The table below lists the Poisson's ratio and shear modulus of 16 crystals of two elements, all calculated with EAM in LAMMPS 22 Jul 2025.

| crystal | structure | Poisson's ratio | shear modulus (GPa) |
|---|---|---|---|
| TiAu | CsCl type | 0.4303 | 19 |
| CoW | CsCl type | 0.3406 | 93 |
| FePd | P-3m1 | 0.3562 | 47 |
| CoCu2 | CdI2 type | 0.3163 | 56 |
| Al5Ag | P2/m | 0.3643 | 27 |
| Fe6Co | C2/m | 0.3072 | 78 |
| MgZr3 | Cu3Au type | 0.3602 | 33 |
| TaCo3 | Cu3Au type | 0.3389 | 81 |
| CoCu | C2 | 0.3112 | 62 |
| FeAu3 | C2/m | 0.3876 | 43 |
| TiMo7 | P2/m | 0.2953 | 112 |
| Pd5Mo | P-62m | 0.3929 | 38 |
| AlAg8 | I4/mmm | 0.3644 | 30 |
| TiPt3 | Cu3Au type | 0.3991 | 48 |
| AgMo7 | Im-3m | 0.2856 | 108 |
| FePd | CsCl type | 0.3843 | 43 |

In this set, TiAu has the lowest shear modulus, at 19 GPa, and TiMo7 the highest shear modulus, at 112 GPa. Broadly speaking, crystals whose Poisson's ratio is higher mostly have a lower shear modulus.

One exception is TiPt3 against Al5Ag: TiPt3 has the higher Poisson's ratio (0.3991 against 0.3643), yet its shear modulus is higher, at 48 GPa compared with 27 GPa. The mean shear modulus is 86 GPa for the 3 crystals that contain molybdenum and 51 GPa for all the others.